# Mean nearest-neighbour distance, formation energy and density of crystals that contain titanium

Using SIESTA with optB88-vdW, I calculated the mean nearest-neighbour distance, formation energy and density of 16 crystals that contain titanium, as listed below. I took the mean atomic mass directly from the formula, as it did not come out of the calculations.

```
crystal              mean nearest-neighbour distance (Å)  formation energy (eV/atom)  density (g/cm³)  mean atomic mass (u)
TiO2 (P4_2/nmc)                                   1.9023                       -3.34              4.4                 26.62
Ti2SiCN2 (P3m1)                                   2.0479                       -1.25              4.8                 27.31
Ti3GeO8 (Cm)                                      1.8603                       -2.93              4.0                 28.69
ScTi2AgO6 (I-42m)                                 2.0460                       -2.96              5.2                 34.46
ZrTi4N5 (I4/m)                                    2.1077                       -2.15              5.7                 35.27
HfTi3O8 (I-42m)                                   1.9098                       -3.48              6.0                 37.51
TiNbAl6 (Cmmm)                                    2.7255                       -0.41              3.9                 37.83
ScTi2AuO6 (I-42m)                                 2.0541                       -2.80              6.5                 43.37
Hf2TiGeO8 (P2)                                    1.9515                       -3.14              6.5                 50.46
Ba3Ti2SnO9 (P4/mmm)                               2.1812                       -3.21              6.3                 51.36
ZrHf2TiO8 (P-1)                                   2.0281                       -3.72              7.0                 52.01
TiZn3 (Cu3Au type)                                2.7579                       -0.22              6.8                 61.00
Ba2TiPbO6 (Fm-3m)                                 2.1988                       -2.75              7.1                 62.57
TiTaN2 (Imm2)                                     2.1949                       -1.70             10.2                 64.21
TiTa2Si4Ge2 (C222)                                2.6137                       -0.32              8.0                 74.15
Hf2TiNbSe8 (Cmm2)                                 2.5604                       -1.07              6.2                 94.13
```

Of all the crystals in the table, TiZn3 came out with the highest formation energy, -0.22 eV/atom, while ZrHf2TiO8 came out with the lowest formation energy, -3.72 eV/atom. There was a general tendency for a higher formation energy to go with a larger mean nearest-neighbour distance. One exception was Ti3GeO8: its formation energy was higher than that of ZrHf2TiO8 (-2.93 eV/atom against -3.72 eV/atom), yet its mean nearest-neighbour distance was smaller (1.8603 Å against 2.0281 Å). Averaged over the 9 crystals that contain oxygen, the formation energy was -3.15 eV/atom. For the others the mean was -1.02 eV/atom.

Some of these crystals exist only on paper, and calculations like these did not tell whether all of them can be made.